### Data for sheets that contain tellurium: mean nearest-neighbour distance and work function

The 19 sheets that contain tellurium below are listed with their mean nearest-neighbour distance and work function, computed by PBE in VASP 6.6.1.

| crystal | mean nearest-neighbour distance (Å) | work function (eV) |
|---|---|---|
| TlGeTe | 2.74 | 5.30 |
| In4Te5S | 2.86 | 5.27 |
| Ta2Nb2Te4Se3S | 2.62 | 5.10 |
| TiMoTe4 | 2.76 | 5.06 |
| HfTiTe2Se2 | 2.67 | 4.98 |
| ZrTiTe3Se | 2.71 | 4.92 |
| CoTe2 | 2.55 | 4.91 |
| SnTe5 | 2.95 | 4.88 |
| ZrTe2 | 2.92 | 4.87 |
| ZrTeSe | 2.77 | 4.86 |
| HfTiTe3Se | 2.71 | 4.85 |
| HfTiTe4 | 2.82 | 4.84 |
| HfMnPTe2 | 2.63 | 4.83 |
| MoSnTe4 | 2.79 | 4.82 |
| LuTe3 | 3.09 | 4.77 |
| WTeSe | 2.61 | 4.54 |
| TaIrTe4 | 2.71 | 4.38 |
| W4Te7S | 2.70 | 4.35 |
| Ta4TeSe | 2.82 | 3.82 |

No trend linking mean nearest-neighbour distance to work function is evident in the data. Averaged over the 3 crystals that contain tantalum, the work function is 4.43 eV. The average over the others is 4.88 eV.